### Tabulated shear modulus, density and bulk modulus of crystals of four elements

Listed below are 11 crystals of four elements together with their shear modulus, density and bulk modulus, as calculated with MACE-MPA-0+D3(BJ) using MACE.

```
crystal            shear modulus (GPa)  density (g/cm³)  bulk modulus (GPa)
ZrHfGe2O8 (I-4m2)                   79            6.331              204.03
HfTiAl4O10 (Amm2)                   91            4.807              181.05
Sc2GaInO6 (R3)                      74            5.330              169.11
ZrHfTi6O16 (P1)                     46            4.572              164.02
CdGe2SnO7 (C2)                      42            5.613              124.89
ZnBe3Te3S (R3m)                     33            4.924               64.91
BaSrSO (P4/mmm)                     32            4.597               54.56
Ga8Te2Se5S (Pm)                     19            5.008               34.03
Al3AsP2O12 (C2)                     30            2.844               31.78
InCuI2Br2 (P2/m)                     8            5.544               17.09
Nb2BiSbCl16 (C2)                     4            3.107                9.48
```

Of all entries, HfTiAl4O10 shows the highest shear modulus and Nb2BiSbCl16 the lowest, with values of 91 GPa and 4 GPa. Crystals with a higher shear modulus tend to have a higher bulk modulus as well. HfTiAl4O10 and ZrHfGe2O8 run against this tendency. HfTiAl4O10 has the higher shear modulus of the two (91 GPa and 79 GPa), while its bulk modulus is lower (181.05 GPa and 204.03 GPa). The mean shear modulus is 72 GPa among the 3 crystals that contain hafnium and 30 GPa among the others. The calculations say nothing about whether these crystals can all be made. Some of them exist only on paper.